### Crystals of space group P4/mmm: elastic constant C11, basal-plane phonon-limited resistivity at 300 K, elastic constant C44 and basal-plane product of resistivity and mean free path

For 8 crystals of space group P4/mmm, the elastic constant C11, basal-plane phonon-limited resistivity at 300 K, elastic constant C44 and basal-plane product of resistivity and mean free path given below were calculated at the PBEsol level using the unnamed plane-wave code.

```json
[
  {"crystal": "RhW", "C11 (GPa)": 653, "basal-plane phonon-limited resistivity at 300 K (μΩ cm)": 6.7, "C44 (GPa)": 208.5, "basal-plane product of resistivity and mean free path (×10⁻¹⁶ Ω m²)": 7.280},
  {"crystal": "In2Ir", "C11 (GPa)": 179, "basal-plane phonon-limited resistivity at 300 K (μΩ cm)": 11.0, "C44 (GPa)": 34.9, "basal-plane product of resistivity and mean free path (×10⁻¹⁶ Ω m²)": 16.558},
  {"crystal": "Al3Co2Ag", "C11 (GPa)": 263, "basal-plane phonon-limited resistivity at 300 K (μΩ cm)": 12.2, "C44 (GPa)": 86.5, "basal-plane product of resistivity and mean free path (×10⁻¹⁶ Ω m²)": 12.821},
  {"crystal": "TiTaW2", "C11 (GPa)": 325, "basal-plane phonon-limited resistivity at 300 K (μΩ cm)": 12.5, "C44 (GPa)": 65.4, "basal-plane product of resistivity and mean free path (×10⁻¹⁶ Ω m²)": 4.796},
  {"crystal": "Nb2RuMo", "C11 (GPa)": 419, "basal-plane phonon-limited resistivity at 300 K (μΩ cm)": 12.6, "C44 (GPa)": 80.0, "basal-plane product of resistivity and mean free path (×10⁻¹⁶ Ω m²)": 14.256},
  {"crystal": "TaWGe4", "C11 (GPa)": 293, "basal-plane phonon-limited resistivity at 300 K (μΩ cm)": 14.5, "C44 (GPa)": 171.3, "basal-plane product of resistivity and mean free path (×10⁻¹⁶ Ω m²)": 15.240},
  {"crystal": "Ti2CuW", "C11 (GPa)": 243, "basal-plane phonon-limited resistivity at 300 K (μΩ cm)": 27.6, "C44 (GPa)": 66.3, "basal-plane product of resistivity and mean free path (×10⁻¹⁶ Ω m²)": 7.819},
  {"crystal": "HfNbGe2", "C11 (GPa)": 210, "basal-plane phonon-limited resistivity at 300 K (μΩ cm)": 71.8, "C44 (GPa)": 24.3, "basal-plane product of resistivity and mean free path (×10⁻¹⁶ Ω m²)": 14.067}
]
```

Of all entries, the elastic constant C11 is highest for RhW, at 653 GPa, and lowest for In2Ir, at 179 GPa. Elastic constant C11 and elastic constant C44 broadly go together in this set, with a higher elastic constant C11 usually matched by a higher elastic constant C44. The tendency does not hold for TiTaW2 and Al3Co2Ag. Although TiTaW2 has a higher elastic constant C11 (325 GPa, against 263 GPa for Al3Co2Ag), its elastic constant C44 of 65.4 GPa is lower than the 86.5 GPa of Al3Co2Ag.